Below are density of states near the Fermi level, defect formation energy and outward shift of the neighbours of 12 point defects in crystals that contain carbon. We calculated them with VASP at the r2SCAN level.

```
crystal     crystal structure                                            defect  DOS within 0.4 eV of the Fermi level (states/eV per atom)  defect formation energy (eV)  mean outward shift of neighbours (Å)
Ti3AlC                  Pm-3m                       C vacancy, cell of 39 atoms                                                        0.7                           2.5                                -0.056
TiTa3Nb2C3                 Cm        Ta vacancy (site 3 of 3), cell of 26 atoms                                                        0.5                           5.1                                 0.095
Nb2CN                    Imm2                       C vacancy, cell of 31 atoms                                                        0.5                           1.7                                 0.034
Zr2AlC               P6_3/mmc                       C vacancy, cell of 31 atoms                                                        0.4                           3.2                                 0.069
TaVC2                  P4/mmm                      Ta vacancy, cell of 31 atoms                                                        0.4                           4.9                                -0.021
Ti5CN4                   C2/m         N vacancy (site 1 of 2), cell of 29 atoms                                                        0.4                           3.1                                 0.086
HfTi2CN2                 P3m1                       C vacancy, cell of 23 atoms                                                        0.4                           1.8                                 0.065
HfTiCN                    R3m                 C-on-N antisite, cell of 28 atoms                                                        0.3                           1.8                                -0.013
HfNbC2                   R-3m                      Nb vacancy, cell of 27 atoms                                                        0.2                           6.4                                 0.099
HfTa2C3                 P-3m1                      Ta vacancy, cell of 23 atoms                                                        0.2                           5.3                                 0.067
SiGe2C                  P-4m2                      Ge vacancy, cell of 31 atoms                                                        0.2                           1.8                                -0.092
Si4GeC                   Imm2  C-on-Si antisite (next to 1 C), cell of 30 atoms                                                        0.0                           1.6                                -0.311
```

The defect formation energy ranges from 1.6 eV for the C-on-Si antisite in Si4GeC to 6.4 eV for the Nb vacancy in HfNbC2. A larger outward shift of the neighbours mostly goes with a higher defect formation energy here. The tendency does not hold for the C vacancy in Nb2CN compared with the C vacancy in Ti3AlC. The C vacancy in Nb2CN has the larger outward shift of the neighbours, 0.034 Å against -0.056 Å. Its defect formation energy of 1.7 eV is still lower than the 2.5 eV of the C vacancy in Ti3AlC. 3 crystals in the table contain tantalum. Their mean defect formation energy is 5.1 eV, compared with 2.7 eV for the remaining ones.